# Calculated volume per atom and formation energy for crystals that contain lithium

For 8 crystals that contain lithium, the table gives the volume per atom and formation energy as calculated with r2SCAN+D3(BJ). The calculations were run in the unnamed code.

\begin{tabular}{lrrr}
\hline
crystal & structure & volume per atom (Å³) & formation energy (eV/atom) \\
\hline
LiNbO3 & R-3 & 10.941 & -2.7843 \\
KLiTa2O6 & Fm-3m & 12.351 & -2.8733 \\
LiAsO2 & P3m1 & 12.843 & -1.4293 \\
Li5NCl2 & R-3m & 13.085 & -1.3357 \\
LiAg & CsCl type & 14.850 & -0.1753 \\
LiTi4CuAg2 & P4mm & 15.964 & -0.0267 \\
LiTi2Ag & P4mm & 16.580 & -0.0008 \\
LiIn2AgTe4 & I-4 & 32.976 & -0.5491 \\
\hline
\end{tabular}

There is a general tendency for the volume per atom and the formation energy to rise together, though not in every case. Compare LiIn2AgTe4 and LiTi4CuAg2: the volume per atom is larger for LiIn2AgTe4 (32.976 Å³, against 15.964 Å³), but the formation energy is lower (-0.5491 eV/atom, against -0.0267 eV/atom).